## Overview of the calculated maximum zone-centre phonon frequency without LO shift and band gap of crystals that contain titanium

Listed below are the maximum zone-centre phonon frequency without LO shift and band gap of 7 crystals that contain titanium, as calculated with AM05 in SIESTA.

```json
[
  {"crystal": "MgHfTiPbO6", "structure": "F-43m", "max. phonon at Γ, no LO shift (cm⁻¹)": 872.0, "band gap (eV)": 1.86},
  {"crystal": "TiSnO3", "structure": "P4mm", "max. phonon at Γ, no LO shift (cm⁻¹)": 767.7, "band gap (eV)": 1.04},
  {"crystal": "TiSi", "structure": "Cmmm", "max. phonon at Γ, no LO shift (cm⁻¹)": 374.1, "band gap (eV)": 0.00},
  {"crystal": "TiAl", "structure": "WC type", "max. phonon at Γ, no LO shift (cm⁻¹)": 351.3, "band gap (eV)": 0.00},
  {"crystal": "TiGe", "structure": "zinc blende", "max. phonon at Γ, no LO shift (cm⁻¹)": 242.6, "band gap (eV)": 0.19},
  {"crystal": "TiMo", "structure": "Cmmm", "max. phonon at Γ, no LO shift (cm⁻¹)": 240.1, "band gap (eV)": 0.00},
  {"crystal": "TiAu4", "structure": "I4/m", "max. phonon at Γ, no LO shift (cm⁻¹)": 206.9, "band gap (eV)": 0.00}
]
```

The highest maximum zone-centre phonon frequency without LO shift in the table is found for MgHfTiPbO6 (872.0 cm⁻¹), and the lowest maximum zone-centre phonon frequency without LO shift for TiAu4 (206.9 cm⁻¹). Crystals with a higher maximum zone-centre phonon frequency without LO shift tend to have a larger band gap as well. Counter to the trend, TiSi shows a band gap of 0.00 eV, which is smaller than the 0.19 eV found for TiGe, even though TiSi has the higher maximum zone-centre phonon frequency without LO shift (374.1 cm⁻¹ against 242.6 cm⁻¹).